### Density and mean nearest-neighbour distance of crystals of space group Amm2 that contain ruthenium

Below you'll find the density and mean nearest-neighbour distance of 10 crystals of space group Amm2 that contain ruthenium. Everything was calculated in Quantum ESPRESSO at the PBEsol level. The mean atomic mass follows directly from the chemical formula, so no calculation was needed for it.

```
crystal      density (g/cm³)  mean nearest-neighbour distance (Å)  mean atomic mass (u)
SrRu2PbO6               8.21                               2.0882                  59.3
IrRu5WMo               14.63                               2.6655                 122.2
Zr2VRu3Si3              7.74                               2.5027                  69.0
Ni2PtRu3Si3            10.40                               2.3140                  77.8
Zr2HfRuN2               9.48                               2.1373                  81.7
Ir5Ru3                 19.04                               2.6668                 158.0
Zr2NbRu3Si3             8.05                               2.5358                  73.6
BaSrRu2O6               6.98                               2.1073                  52.3
Ru3CN2                  9.22                               1.9669                  57.2
Ta2Ru3MoSi3            10.99                               2.4833                  93.9
```

Roughly speaking, crystals with a larger mean nearest-neighbour distance tend to have a higher mean atomic mass too. One exception is Zr2VRu3Si3 against Zr2HfRuN2: Zr2VRu3Si3 has the larger mean nearest-neighbour distance (2.5027 Å versus 2.1373 Å), but its mean atomic mass is lower, 69.0 u versus 81.7 u. The largest mean nearest-neighbour distance in the table belongs to Ir5Ru3, at 2.6668 Å, and the smallest to Ru3CN2, at 1.9669 Å.